The following table gives electron affinity, ionisation energy and surface energy for 13 films that contain tin, as calculated by VASP at the PBE level.

```
crystal          crystal structure    film  electron affinity (eV)  ionisation energy (eV)  surface energy (J/m²)
CsKSnCl6(110)                F-43m   7.4 Å                    4.41                     7.2                    0.1
ZnSnO3(0001)                   R-3  19.1 Å                    5.24                     6.8                    0.3
Mg2SnO4(100)                  Pbam  10.4 Å                    4.81                     6.5                    1.5
La2SnS5(100)                  Pbam   7.9 Å                    5.24                     6.2                    0.3
SnSe2(110)                   I-42d  22.3 Å                    5.05                     6.1                    0.4
Na4SnS4(001)               P-42_1c   7.0 Å                    3.81                     5.9                    0.3
CdSnP2(11-20)                  R3m   8.5 Å                    4.56                     5.1                    0.4
ZnSnAsP(010)                    Cc   8.2 Å                    4.39                     5.0                    0.6
PbSnS2(10-10)                 R-3m   4.8 Å                    4.08                     4.9                    0.2
Ge2SnTe3(010)                   Cm   6.5 Å                    4.30                     4.8                    0.3
CdSnBiP(11-20)                 R3m   8.9 Å                    4.20                     4.7                    0.4
Sn4PbTe4Se(100)               I4mm   9.0 Å                    4.02                     4.6                    0.2
SnTe(110)                rock salt   9.1 Å                    3.95                     4.5                    0.2
```

The data show a general tendency for ionisation energy to increase as electron affinity increases. The tendency does not hold for Ge2SnTe3(010) compared with Na4SnS4(001). Although Ge2SnTe3(010) has the larger electron affinity (4.30 eV, against 3.81 eV for Na4SnS4(001)), its ionisation energy of 4.8 eV is lower than the 5.9 eV of Na4SnS4(001). Crystals that contain tellurium (3 entries) have a mean ionisation energy of 4.6 eV, the others one of 5.8 eV. Similar electron affinity does not imply similar ionisation energy: CsKSnCl6(110) has 4.41 eV and 7.2 eV, ZnSnAsP(010) has 4.39 eV and 5.0 eV. Ionisation energy ranges from 4.5 eV for SnTe(110) to 7.2 eV for CsKSnCl6(110).